Ionisation energy, band gap and electron affinity in a set of films that contain nitrogen

For 13 films that contain nitrogen, the table lists the ionisation energy, band gap and electron affinity as computed with WC. I ran all calculations in SIESTA.

| crystal | crystal structure | film | ionisation energy (eV) | band gap (eV) | electron affinity (eV) |
|---|---|---|---|---|---|
| Si3N4(0001) | P6_3/m | 4.4 Å | 5.8 | 1.1 | 4.713 |
| In2PN(11-20) | P3m1 | 5.8 Å | 5.2 | 0.7 | 4.515 |
| AlGaInN3(100) | – | 10 Å, Ga at the surface | 5.6 | 1.1 | 4.483 |
| AlIn2N3(100) | – | 10 Å, In at the surface | 5.2 | 0.9 | 4.317 |
| MgSnN2(11-20) | P-6m2 | 3.7 Å | 4.7 | 0.4 | 4.279 |
| In3As2N(100) | Imm2 | 8.0 Å | 5.1 | 0.8 | 4.260 |
| MgZn2N2(11-20) | P-3m1 | 9.9 Å | 4.2 | 0.4 | 3.770 |
| AlInSbN(11-20) | P3m1 | 3.9 Å | 5.0 | 1.5 | 3.486 |
| Ta3N5(001) | Cmcm | 10.2 Å | 4.6 | 1.1 | 3.477 |
| AlInSbN3(100) | – | 10 Å, Sb at the surface | 4.9 | 1.9 | 2.979 |
| Y2Si3N4O3(100) | P-42_1m | 7.6 Å | 4.3 | 1.4 | 2.924 |
| CdCN2(110) | I-42d | 3.4 Å | 5.4 | 2.8 | 2.646 |
| ScAlInN3(100) | – | 10 Å, Sc at the surface | 3.1 | 1.6 | 1.476 |

I observe a tendency for the band gap to decrease as the electron affinity increases, with some exceptions. An exception is found for Si3N4(0001) and MgZn2N2(11-20): the electron affinity of Si3N4(0001) is larger (4.713 eV against 3.770 eV), yet its band gap is larger (1.1 eV against 0.4 eV). In terms of electron affinity, Si3N4(0001) (4.713 eV) and ScAlInN3(100) (1.476 eV) mark the two ends of the set.